Crystals of two elements: formation energies

The table below lists the formation energies of 7 crystals of two elements, calculated with PBE in GPAW 26.7.0. The mean atomic mass listed in the table is not a calculated result. It follows directly from the chemical formula.

| crystal | structure | formation energy (eV/atom) | mean atomic mass (u) |
|---|---|---|---|
| Si5C | I-4m2 | 0.2358 | 25.41 |
| TaN | zinc blende | -0.6530 | 97.48 |
| CrSi2 | I4/mmm | -0.3568 | 36.06 |
| IrRu2 | CdI2 type | 0.0193 | 131.45 |
| Al3Mo5 | I4/mcm | -0.1469 | 70.09 |
| Ag3Bi2 | P-3m1 | 0.0918 | 148.31 |
| Ni2Pt | Immm | -0.0609 | 104.16 |

Within this set, the formation energy shows no evident dependence on the mean atomic mass.